Below are mean nearest-neighbour distance and formation energy of 7 crystals that contain oxygen. None of the values is measured. They were computed in MACE 0.3.16 with MACE-MPA-0+D3(BJ). Mean atomic mass comes from the chemical formula, not from the calculations.

\begin{tabular}{lrrr}
\hline
crystal & mean nearest-neighbour distance (Å) & mean atomic mass (u) & formation energy (eV/atom) \\
\hline
K3Ca2SbO6 (Fddd) & 2.25 & 34.6 & -2.298 \\
Mg2P2O7 (C2/m) & 1.63 & 20.2 & -2.781 \\
BaSrHfTiO6 (P4/mmm) & 2.16 & 54.7 & -3.474 \\
BaSrZrPbO6 (F-43m) & 2.28 & 61.9 & -2.680 \\
Mg3ZnO4 (C2/m) & 2.10 & 25.3 & -2.605 \\
Ba2ZrTiO6 (Pmm2) & 2.15 & 51.0 & -3.382 \\
ZrTiO4 (P2\_1) & 2.00 & 33.8 & -3.353 \\
\hline
\end{tabular}

The largest mean nearest-neighbour distance belongs to BaSrZrPbO6, at 2.28 Å. The smallest belongs to Mg2P2O7, at 1.63 Å. The trend is positive. A larger mean nearest-neighbour distance usually comes with a higher mean atomic mass. Not every pair fits. For K3Ca2SbO6, the mean nearest-neighbour distance is 2.25 Å, larger than the 2.16 Å of BaSrHfTiO6. Its mean atomic mass of 34.6 u is lower than the 54.7 u of BaSrHfTiO6.